Using the unnamed code with r2SCAN+rVV10, we calculated the density and mean nearest-neighbour distance of 15 crystals of space group P4/mmm, and the results are collected in the table. Only the formula is needed for the mean atomic mass, so it is not a result of the calculations.

\begin{tabular}{lrrr}
\hline
crystal & mean atomic mass (u) & density (g/cm³) & mean nearest-neighbour distance (Å) \\
\hline
Sr2TiFeO6 & 37 & 5.431 & 2.07 \\
SrTi3O6 & 33 & 4.754 & 2.07 \\
GaPb2SbO6 & 70 & 9.398 & 2.10 \\
Mg2ZrTiO6 & 28 & 3.843 & 2.10 \\
RbKNb2O6 & 41 & 5.237 & 2.17 \\
KLaSn2O6 & 51 & 6.399 & 2.18 \\
Ca3ZnO4 & 31 & 4.078 & 2.22 \\
Ca3CdO4 & 37 & 4.587 & 2.35 \\
Ca3HgO4 & 48 & 5.801 & 2.36 \\
ZnCo2Si & 53 & 8.188 & 2.37 \\
HgPb3O4 & 111 & 10.902 & 2.37 \\
Al4CoNi & 38 & 4.226 & 2.43 \\
Al3NiRh2 & 58 & 7.550 & 2.53 \\
CaPd5Se & 93 & 9.171 & 2.63 \\
AuBi & 203 & 14.500 & 3.11 \\
\hline
\end{tabular}

At 14.500 g/cm³, the density of AuBi is the highest listed. Mg2ZrTiO6 sits at the other end with 3.843 g/cm³. As a rule, though not always, the entries with a higher density also show a higher mean atomic mass. Consider SrTi3O6 and Al4CoNi. Although the density of SrTi3O6 is higher (4.754 g/cm³ against 4.226 g/cm³), its mean atomic mass is lower: 33 u against 38 u. For Al4CoNi, the heavier atoms do not make it the denser crystal. Each atom occupies 14.773 Å³, compared with 11.429 Å³ for SrTi3O6, and density is mean atomic mass divided by volume per atom. That settles which of the two is less dense. Along the series Ca3ZnO4 4.078 g/cm³, Ca3CdO4 4.587 g/cm³, Ca3HgO4 5.801 g/cm³, only one element changes, moving down its group, and the density rises at each step.

Some of these crystals exist only on paper. Calculations of this kind cannot show whether all of them can be made.